Here we report the maximum atomic spin moment and substitution energy for 14 point defects in crystals that contain silicon, all calculated with PBEsol using VASP.

```json
[
  {"crystal": "TiSi3O8", "crystal structure": "Immm", "defect": "F-doped, cell of 36 atoms", "max. spin moment of an atom (μB)": 0.3, "substitution energy (eV)": 0.5},
  {"crystal": "ScGaSiGeO7", "crystal structure": "P1", "defect": "B-doped, cell of 44 atoms", "max. spin moment of an atom (μB)": 0.4, "substitution energy (eV)": 0.5},
  {"crystal": "TiSi5N8", "crystal structure": "Pm", "defect": "O-doped, cell of 28 atoms", "max. spin moment of an atom (μB)": 0.4, "substitution energy (eV)": -1.1},
  {"crystal": "Si2Ge3SnN8", "crystal structure": "Pm", "defect": "In-doped, cell of 28 atoms", "max. spin moment of an atom (μB)": 0.2, "substitution energy (eV)": 4.4},
  {"crystal": "Si2GeN4", "crystal structure": "P2_1/m", "defect": "C-doped, cell of 28 atoms", "max. spin moment of an atom (μB)": 0.4, "substitution energy (eV)": 3.4},
  {"crystal": "ZnSi2SnO7", "crystal structure": "C2", "defect": "B-doped, cell of 33 atoms", "max. spin moment of an atom (μB)": 0.4, "substitution energy (eV)": 3.8},
  {"crystal": "Si3N4", "crystal structure": "P31c", "defect": "Ge-doped, cell of 28 atoms", "max. spin moment of an atom (μB)": 0.3, "substitution energy (eV)": 6.8},
  {"crystal": "Co2Si", "crystal structure": "Pnma", "defect": "Fe-doped, cell of 24 atoms", "max. spin moment of an atom (μB)": 0.2, "substitution energy (eV)": 0.3},
  {"crystal": "ZrTiCoSi2", "crystal structure": "I-4m2", "defect": "Nb-doped, cell of 25 atoms", "max. spin moment of an atom (μB)": 0.6, "substitution energy (eV)": 1.5},
  {"crystal": "CoMoSi", "crystal structure": "half-Heusler", "defect": "Pb-doped, cell of 24 atoms", "max. spin moment of an atom (μB)": 0.0, "substitution energy (eV)": 0.6},
  {"crystal": "Zr3Ta3Mo2Si4", "crystal structure": "Amm2", "defect": "Mn-doped, cell of 24 atoms", "max. spin moment of an atom (μB)": 2.7, "substitution energy (eV)": 0.9},
  {"crystal": "SiBi12O20", "crystal structure": "I23", "defect": "N-doped, cell of 33 atoms", "max. spin moment of an atom (μB)": 0.4, "substitution energy (eV)": 4.7},
  {"crystal": "ZrSiO4", "crystal structure": "I4_1/amd", "defect": "H-doped, cell of 36 atoms", "max. spin moment of an atom (μB)": 0.3, "substitution energy (eV)": 6.5},
  {"crystal": "Si2SnO6", "crystal structure": "C2", "defect": "Bi-doped, cell of 36 atoms", "max. spin moment of an atom (μB)": 0.2, "substitution energy (eV)": 2.4}
]
```

Knowing the substitution energy of a crystal here tells little about its maximum atomic spin moment. The defects are neutral, and their energies refer to atoms exchanged with the pure elements.